**Calculated electron affinity and minimum direct gap of films that contain oxygen**

Using GPAW 26.7.0 at the r2SCAN level, the electron affinity and minimum direct gap were computed for 8 films that contain oxygen, and the table below reports them.

| crystal | crystal structure | film | electron affinity (eV) | minimum direct gap (eV) |
|---|---|---|---|---|
| TaAlO4(100) | C2/m | 5.8 Å | 3.131 | 4.94 |
| Y2HfO5(001) | Cmcm | 16.1 Å | 0.939 | 3.75 |
| CaSO4(001) | Cmcm | 7.0 Å | 1.183 | 6.88 |
| NaSbO3(100) | Pnma | 11.0 Å | 4.957 | 1.58 |
| V2O5(010) | Pmmn | 17.4 Å | 5.650 | 1.70 |
| ScTaO4(100) | I-4m2 | 5.9 Å | 3.865 | 2.87 |
| Al2O3(11-20) | R3m | 10.6 Å | 2.788 | 4.32 |
| GeO2(001) | P4_12_12 | 9.0 Å | 5.563 | 2.80 |

Of the crystals in the table, V2O5(010) has the largest electron affinity, at 5.650 eV, and Y2HfO5(001) the smallest electron affinity, at 0.939 eV. Comparing the columns shows that a smaller electron affinity mostly accompanies a larger minimum direct gap, even if the pattern has exceptions. The comparison between TaAlO4(100) and Y2HfO5(001) departs from this pattern, since TaAlO4(100) has the larger minimum direct gap, 4.94 eV against 3.75 eV, while its electron affinity is larger, 3.131 eV against 0.939 eV.